# Calculated band gaps of crystals of space group Amm2 that contain oxygen

Consider the following 12 crystals of space group Amm2 that contain oxygen. Their band gaps were calculated using CP2K at the PBEsol level, and the results are given in the table. It should be borne in mind that the atomic positions and cell shapes come from a prior relaxation with r2SCAN. The mean atomic mass column is obtained from the formula alone, not from the computed results.

| crystal | band gap (eV) | mean atomic mass (u) |
|---|---|---|
| ScGe2BiO6 | 0.000 | 49.5 |
| ZrHfNb2O8 | 0.000 | 48.6 |
| ZnCdW4O10 | 0.000 | 67.1 |
| LiHf2FeO6 | 0.500 | 51.6 |
| Nb6PbO16 | 1.579 | 44.4 |
| NbPb2BiO6 | 1.587 | 81.2 |
| NaLiTa2O6 | 2.611 | 48.8 |
| ZrHfSi2O8 | 2.756 | 37.8 |
| Ba2HfTiO6 | 2.774 | 59.7 |
| Ca2NbBiO6 | 3.048 | 47.8 |
| BaSrZr2O6 | 3.123 | 50.3 |
| Sr2NbBiO6 | 3.240 | 57.3 |

ZrHfNb2O8 and NaLiTa2O6 have almost the same mean atomic mass, 48.6 u and 48.8 u, but clearly different band gaps: 0.000 eV and 2.611 eV. Knowing the mean atomic mass of a crystal in this table tells us little about its band gap.

It should be borne in mind that such calculations cannot tell us whether every one of these crystals can be made. Some exist only on paper.